### Computed band gap, minimum optical phonon frequency, volume per atom and maximum zone-centre phonon frequency without LO shift for a set of crystals of space group P3m1 that contain sulfur

The table below summarises the band gap, minimum optical phonon frequency, volume per atom and maximum zone-centre phonon frequency without LO shift of 10 crystals of space group P3m1 that contain sulfur. All values were obtained from PBE calculations performed in CP2K.

| crystal | band gap (eV) | min. optical phonon at Γ (cm⁻¹) | volume per atom (Å³) | max. phonon at Γ, no LO shift (cm⁻¹) |
|---|---|---|---|---|
| Hg3TeSeS | 0.0 | 18 | 31.73 | 228.68 |
| Cd3TeSeS | 0.0 | 28 | 30.79 | 253.25 |
| Hg3SeS2 | 0.0 | 20 | 28.47 | 254.44 |
| CdHgS2 | 0.2 | 31 | 26.91 | 272.00 |
| Zn2HgTe2S | 0.0 | −49 | 28.86 | 297.51 |
| ZnHgS2 | 0.4 | 69 | 23.51 | 305.91 |
| SrHfS3 | 1.3 | 82 | 23.82 | 347.91 |
| CaHfS3 | 1.2 | 96 | 22.32 | 348.81 |
| BaHfS3 | 1.5 | 70 | 25.68 | 358.91 |
| ReWMoS9 | 0.0 | −72 | 27.17 | 487.03 |

In broad terms, the band gap tends to be larger where the minimum optical phonon frequency is higher. One exception is CaHfS3 relative to BaHfS3. The minimum optical phonon frequency is 96 cm⁻¹ for CaHfS3 and 70 cm⁻¹ for BaHfS3, but the band gap of CaHfS3, 1.2 eV, is smaller than the 1.5 eV of BaHfS3. ZnHgS2 and BaHfS3 have nearly the same minimum optical phonon frequency (69 cm⁻¹ and 70 cm⁻¹) but clearly different values of the band gap (0.4 eV and 1.5 eV). Negative entries in the phonon frequency table denote imaginary frequencies, indicating that the structure is not stable in this form. Calculations of this sort leave open whether every crystal here can be made, and some remain purely theoretical.